The table lists the density and formation energy of 11 crystals of space group I4/mcm, all calculated with PET-OMat-S in UPET 0.3.1.

```
crystal  density (g/cm³)  formation energy (eV/atom)
Ti5Si3             4.341                      -0.728
InS                4.631                      -0.452
InSe               5.563                      -0.459
InTe               5.957                      -0.309
Y5Pd2Bi            6.790                      -0.709
Mn2B               7.603                      -0.429
TlSe               7.742                      -0.286
HgPbS2             8.326                      -0.177
CoSn2              8.825                      -0.067
W2Si              14.873                      -0.136
W2Ge              15.611                       0.336
```

- W2Ge has the highest formation energy in the table, 0.336 eV/atom, and Ti5Si3 the lowest, -0.728 eV/atom.
- On the whole, the density grows with the formation energy: where the formation energy is higher, the density is mostly higher too.
- One exception involves InS and Y5Pd2Bi. Although InS has the higher formation energy, with -0.452 eV/atom against -0.709 eV/atom, its density of 4.631 g/cm³ is lower than that of Y5Pd2Bi, 6.790 g/cm³.
- The formation energy shows no steady trend as one element descends its group: InS -0.452 eV/atom, InSe -0.459 eV/atom, InTe -0.309 eV/atom.